For 19 crystals of space group Pmc2_1 that contain germanium, the formation energy, lattice parameter c and volume per atom were calculated with PET-OMat-S in UPET and are given in the table.

| crystal | formation energy (eV/atom) | c (Å) | volume per atom (Å³) |
|---|---|---|---|
| ZrPtGe2 | -0.51 | 6.4123 | 18.35 |
| ZrPdGe2 | -0.46 | 6.3585 | 18.08 |
| Hf2SiGe | -0.70 | 6.9778 | 17.81 |
| TiPtGe2 | -0.46 | 5.9596 | 17.08 |
| ZrNiGe2 | -0.34 | 6.2775 | 16.69 |
| ZrCoGe2 | -0.30 | 6.2794 | 16.45 |
| Pt2SiGe | -0.55 | 5.7487 | 16.09 |
| VWGe4 | -0.03 | 6.3821 | 15.83 |
| Ti2SiGe | -0.67 | 6.6583 | 15.56 |
| CoAgSiGe | -0.06 | 5.4839 | 15.21 |
| NiIrGe2 | -0.30 | 5.5363 | 14.83 |
| NiPtSiGe | -0.44 | 5.4972 | 14.53 |
| NiRuGe2 | -0.26 | 5.7778 | 14.34 |
| NiIrSiGe | -0.45 | 5.5104 | 14.04 |
| CoNiGe2 | -0.26 | 5.3694 | 13.43 |
| CoCuSiGe | -0.12 | 5.3713 | 13.39 |
| Ni2SiGe | -0.36 | 5.3244 | 12.89 |
| Co4GeSn | 0.00 | 5.1712 | 12.71 |
| CoNiSiGe | -0.37 | 5.3222 | 12.69 |

Where the lattice parameter c is larger, the volume per atom is usually larger too. Ti2SiGe does not follow this tendency. Compared with TiPtGe2, it has the larger lattice parameter c (6.6583 Å against 5.9596 Å), but the smaller volume per atom (15.56 Å³ against 17.08 Å³). A further exception is found for VWGe4 and ZrNiGe2: the lattice parameter c of VWGe4 is larger (6.3821 Å against 6.2775 Å), yet its volume per atom is smaller than that of ZrNiGe2 (15.83 Å³ against 16.69 Å³). Averaged over the 4 crystals that contain zirconium, the volume per atom is 17.39 Å³. Over the other crystals it is 14.70 Å³. In the series ZrNiGe2 16.69 Å³, ZrPdGe2 18.08 Å³, ZrPtGe2 18.35 Å³, one element moves down its group at each step, and the volume per atom rises each time. Some of these crystals are hypothetical, and calculations of this kind do not show whether all of them can be made.